Calculations with GPAW at the WC level have now been completed for 11 crystals that contain zirconium, and the table gives their volume per atom and density. As for the mean atomic mass, it is given by the formula rather than computed.

```
crystal       structure  volume per atom (Å³)  density (g/cm³)  mean atomic mass (u)
ZrInN2           P4/mmm                12.436            7.813                 58.51
ZrTiO4            I-4m2                12.731            4.415                 33.85
ZrBeSi         P6_3/mmc                14.300            4.967                 42.77
Sr2ZrTiO6         Fm-3m                12.890            5.286                 41.03
ZrCr2       cubic Laves                14.664            7.369                 65.07
Zr2TiTaN2          Amm2                14.166            8.582                 73.21
Zr2NiAg          P4/mmm                17.467            8.295                 87.25
ZrCoP      half-Heusler                15.006            6.681                 60.38
ZrCo2       cubic Laves                13.215            8.758                 69.70
ZrO2           P4_2/nmc                11.025            6.186                 41.07
ZrGa5Co          P4/mmm                15.805            7.486                 71.25
```

In general, the volume per atom is larger where the mean atomic mass is higher, with some exceptions. The trend does not hold for Zr2TiTaN2 and ZrCoP. Although Zr2TiTaN2 has the higher mean atomic mass (73.21 u against 60.38 u), its volume per atom is smaller: 14.166 Å³ against 15.006 Å³. On average, the volume per atom comes to 12.215 Å³ for the 3 crystals that contain oxygen, against 14.632 Å³ for the rest.